For 19 crystals of space group R3c that contain oxygen, the table shows density and lattice parameter a. These are results of PET-OMat-S calculations run in UPET 0.3.1.

| crystal | density (g/cm³) | a (Å) |
|---|---|---|
| AlGaO3 | 5.1 | 4.94 |
| TiIrO3 | 8.7 | 4.98 |
| VCrO3 | 4.8 | 5.12 |
| HfZnO3 | 8.2 | 5.33 |
| SnPbO3 | 8.7 | 5.86 |
| MgZrO3 | 4.6 | 5.33 |
| ScGaO3 | 4.9 | 5.23 |
| TiRuO3 | 6.3 | 4.96 |
| VRuO3 | 6.3 | 5.03 |
| TiVO3 | 4.5 | 5.17 |
| TiFeO3 | 4.6 | 5.20 |
| LiTaO3 | 7.2 | 5.19 |
| GaInO3 | 6.7 | 5.33 |
| TiMnO3 | 4.5 | 5.26 |
| TiGaO3 | 5.2 | 5.17 |
| CrRuO3 | 6.3 | 5.13 |
| CrFeO3 | 5.0 | 5.11 |
| NaTaO3 | 6.8 | 5.55 |
| TiZnO3 | 5.0 | 5.14 |

The lattice parameter a and the density appear unrelated across this table. Among the crystals, the 3 that contain ruthenium average 5.04 Å in lattice parameter a. The others average 5.24 Å. For TiVO3 and LiTaO3 the lattice parameter a is nearly equal, 5.17 Å against 5.19 Å, whilst the density is 4.5 g/cm³ against 7.2 g/cm³.